### Results for point defects in crystals that contain silicon: distance to the site's neighbours and change in volume per atom

For 14 point defects in crystals that contain silicon, the distance to the site's neighbours and change in volume per atom were calculated with HSE06 using the unnamed plane-wave code, and the results are given below.

```
crystal     crystal structure                      defect  mean distance to neighbours (Å)  change in volume (%)
SiO2                     C2/c  Ge-doped, cell of 24 atoms                           1.7260                   2.2
Zr3SiGe2N8               Imm2  Nb-doped, cell of 28 atoms                           2.1340                  -0.8
SiC               zinc blende  Cd-doped, cell of 54 atoms                           2.1548                   1.8
HfSiC2                  P-4m2   B-doped, cell of 32 atoms                           2.1599                   0.9
Si3Ge3SnC                Pmm2                    16.7% Al                           2.1630                   0.7
Si                       C2/m                    2.08% Al                           2.4321                   0.5
NiSi2                fluorite  Zn-doped, cell of 24 atoms                           2.4532                   3.9
Ir3Si                  I4/mcm                      25% Ge                           2.5359                   1.0
Ni3Si              Cu3Au type  Bi-doped, cell of 32 atoms                           2.5840                   3.7
CoSi2                fluorite  In-doped, cell of 48 atoms                           2.6155                   3.2
WSi2                   I4/mmm  Zn-doped, cell of 48 atoms                           2.6305                   0.3
ThOsSi3                  I4mm                    16.7% Ge                           2.6317                   1.5
Sc5Si3               P6_3/mcm  Hf-doped, cell of 48 atoms                           2.8299                  -0.2
Mg2Si            antifluorite  Sn-doped, cell of 48 atoms                           2.8524                   1.3
```

- The change in volume per atom ranges from -0.8 % for Nb-doped Zr3SiGe2N8 to 3.9 % for Zn-doped NiSi2.
- Sorting by distance to the site's neighbours gives no clear order in change in volume per atom.
- Almost the same distance to the site's neighbours (2.6155 Å for In-doped CoSi2, 2.6305 Å for Zn-doped WSi2) goes with a clearly different change in volume per atom (3.2 % against 0.3 %).